**Calculated electronic permittivity, transverse speed of sound and elastic constant C12 of crystals of space group R-3m**

Here we have 15 crystals of space group R-3m. For each one, the electronic permittivity, transverse speed of sound and elastic constant C12 were calculated with PBEsol in VASP 6.6.1.

```
crystal     electronic relative permittivity  transverse speed of sound (km/s)  C12 (GPa)
BaCdF4                                   2.6                               1.6      76.29
MgZrN2                                   8.8                               5.0     100.08
B                                        9.5                               9.0     113.24
NaRhO2                                   6.8                               3.4      92.40
Zr3Sn3N8                                 8.4                               3.4     142.56
KN3                                      2.2                               1.7      10.30
Ga3InCd2O8                               4.8                               2.8     113.95
Mg2TeSe                                  7.9                               2.8      31.63
NaLaTe2                                  7.4                               1.8      18.27
NaYF4                                    2.2                               3.0      45.70
Sc2Al2InN5                               8.6                               5.3     128.31
Ca2AuBrO2                                4.4                               2.0      51.06
YScAl2N4                                 8.3                               5.2     133.45
RbLuF4                                   2.3                               2.2      52.49
Mg2Pt3O8                                 5.9                               2.3     103.43
```

Put the transverse speed of sound next to the electronic permittivity. Where the transverse speed of sound is higher, the electronic permittivity is mostly higher as well. Not every pair follows this. For NaYF4, the transverse speed of sound is 3.0 km/s, above the 1.8 km/s of NaLaTe2. But the electronic permittivity of NaYF4 is 2.2, which is lower than the 7.4 of NaLaTe2. Take the 3 crystals that contain fluorine as one group. Their electronic permittivity averages 2.4. Everything else averages 6.9.